**Table of work function and mean nearest-neighbour distance for films with (0001) faces**

The work function and mean nearest-neighbour distance shown for these 12 films with (0001) faces come from PBE calculations run in CP2K.

| crystal | crystal structure | film | work function (eV) | mean nearest-neighbour distance (Å) |
|---|---|---|---|---|
| La(0001) | – | 9 Å, La at the surface | 3.08 | 3.7658 |
| InBi(0001) | – | 8 Å, In at the surface | 3.67 | 3.1875 |
| Al2In(0001) | – | 8 Å, Al at the surface | 4.58 | 3.0877 |
| LiSc(0001) | – | 10 Å, Sc at the surface | 3.85 | 3.0527 |
| Hf3Sb(0001) | P6_3/mmc | 5.1 Å | 4.20 | 3.0082 |
| LiAg2(0001) | P-3m1 | 13.6 Å | 4.00 | 2.7536 |
| Cu3Sn(0001) | – | 8 Å, Sn at the surface | 4.46 | 2.6541 |
| Rh(0001) | hcp | 4.4 Å | 5.26 | 2.6538 |
| Cu6RhSn(0001) | – | 8 Å, Rh at the surface | 4.86 | 2.6150 |
| TaAlSi(0001) | – | 9 Å, Al at the surface | 4.27 | 2.6100 |
| VSi2(0001) | P6_422 | 6.3 Å | 4.31 | 2.4895 |
| Ge3Br(0001) | – | 10 Å, H-capped, Br at the surface | 5.42 | 2.4125 |

Where the work function is larger, the mean nearest-neighbour distance is usually smaller. Al2In(0001) runs against this: its work function is larger than that of LiAg2(0001) (4.58 eV against 4.00 eV), yet its mean nearest-neighbour distance is larger (3.0877 Å against 2.7536 Å). Of the crystals listed, Ge3Br(0001) has the largest work function, at 5.42 eV, and La(0001) the smallest, at 3.08 eV.